**Results for crystals that contain oxygen: maximum lasting d-shell moment and maximum instantaneous d-shell moment**

We calculated the maximum lasting d-shell moment and maximum instantaneous d-shell moment of 18 crystals that contain oxygen with PBEsol+DMFT in w2dynamics 1.1.5 on the bands of Quantum ESPRESSO 7.5. The table reports the results. The calculations start from structures relaxed with another method, PBEsol. The calculations assume a paramagnet at 600 K. Unlike the other columns, the mean atomic mass requires no calculation beyond the formula.

| crystal | structure | max. lasting moment of a d shell (μB) | max. instantaneous moment of a d shell (μB) | mean atomic mass (u) |
|---|---|---|---|---|
| SrMnWO6 | P312 | 2.949 | 3.15 | 46.93 |
| CoO | rock salt | 2.859 | 2.88 | 37.47 |
| Ca2CuO3 | Immm | 0.746 | 0.90 | 31.95 |
| Ba2CoAg2Se2O2 | I4/mmm | 2.684 | 2.74 | 82.14 |
| Lu2CuO4 | I4/mmm | 0.227 | 0.80 | 68.21 |
| BaNbO3 | cubic perovskite | 0.184 | 1.49 | 55.65 |
| Li3NbO4 | I-42m | 0.000 | 1.41 | 22.22 |
| Ba2ScRuO6 | Fm-3m | 2.308 | 2.63 | 51.67 |
| Ba2FePbO6 | Fm-3m | 3.494 | 3.69 | 63.37 |
| LaTiAl2O6 | P-3m1 | 0.986 | 1.31 | 33.67 |
| NiWO4 | P2/c | 1.814 | 1.87 | 51.09 |
| Zn3CuO4 | Pm-3m | 0.924 | 0.96 | 40.46 |
| Ba2NiPtO6 | P3m1 | 0.000 | 1.19 | 62.44 |
| MoO2 | P4_2/mnm | 1.590 | 2.10 | 42.65 |
| LaNiPO | P4/nmm | 0.052 | 1.01 | 61.14 |
| RuWMoO8 | Cm | 0.332 | 1.58 | 46.26 |
| SrCrO2 | P4/mmm | 3.771 | 3.85 | 42.90 |
| CdCoO2 | P4/mmm | 2.919 | 2.93 | 50.84 |

On the whole, the crystals with the larger maximum instantaneous d-shell moment are also those with the larger maximum lasting d-shell moment. Compare Li3NbO4 with Ca2CuO3. The maximum instantaneous d-shell moment is 1.41 μB for Li3NbO4 and 0.90 μB for Ca2CuO3. The maximum lasting d-shell moment, however, is 0.000 μB for Li3NbO4 and 0.746 μB for Ca2CuO3, so it is smaller for Li3NbO4. The tendency also fails for BaNbO3 and Zn3CuO4. The maximum instantaneous d-shell moment is larger for BaNbO3 (1.49 μB) than for Zn3CuO4 (0.96 μB). The maximum lasting d-shell moment, by contrast, is smaller for BaNbO3 (0.184 μB) than for Zn3CuO4 (0.924 μB).